# Crystals of two elements: calculated band gaps

Table 1 gives calculated values of band gaps for 9 crystals of two elements. The calculations used HSE06@PBE and were run in GPAW 26.7.0. The atomic positions and cell shapes had been optimised with PBEsol in advance. Mean atomic masses are fixed by the composition. They do not depend on the calculations.

```json
[
  {"crystal": "Bi2O3", "structure": "P2_1/c", "band gap (eV)": 3.14, "mean atomic mass (u)": 93.2},
  {"crystal": "ZrS2", "structure": "Pca2_1", "band gap (eV)": 1.89, "mean atomic mass (u)": 51.8},
  {"crystal": "SiGe", "structure": "wurtzite", "band gap (eV)": 0.96, "mean atomic mass (u)": 50.4},
  {"crystal": "SiGe", "structure": "P6_3mc", "band gap (eV)": 1.08, "mean atomic mass (u)": 50.4},
  {"crystal": "SnO2", "structure": "P6_322", "band gap (eV)": 3.78, "mean atomic mass (u)": 50.2},
  {"crystal": "Si5Ge", "structure": "I-4m2", "band gap (eV)": 1.09, "mean atomic mass (u)": 35.5},
  {"crystal": "BeS", "structure": "zinc blende", "band gap (eV)": 4.07, "mean atomic mass (u)": 20.5},
  {"crystal": "KN3", "structure": "P4/mmm", "band gap (eV)": 4.80, "mean atomic mass (u)": 20.3},
  {"crystal": "MgO", "structure": "Pm-3n", "band gap (eV)": 4.50, "mean atomic mass (u)": 20.2}
]
```

KN3 shows the largest band gap in the table, with 4.80 eV. SiGe (wurtzite) lies at the other end, with 0.96 eV. In most cases, a higher mean atomic mass goes with a smaller band gap. A counterexample is found in Bi2O3 and SiGe (wurtzite). With 93.2 u against 50.4 u, Bi2O3 has the higher mean atomic mass. With 3.14 eV against 0.96 eV, its band gap is still larger than that of SiGe (wurtzite). The 3 crystals that contain germanium have a mean band gap of 1.04 eV. The remaining crystals average 3.70 eV.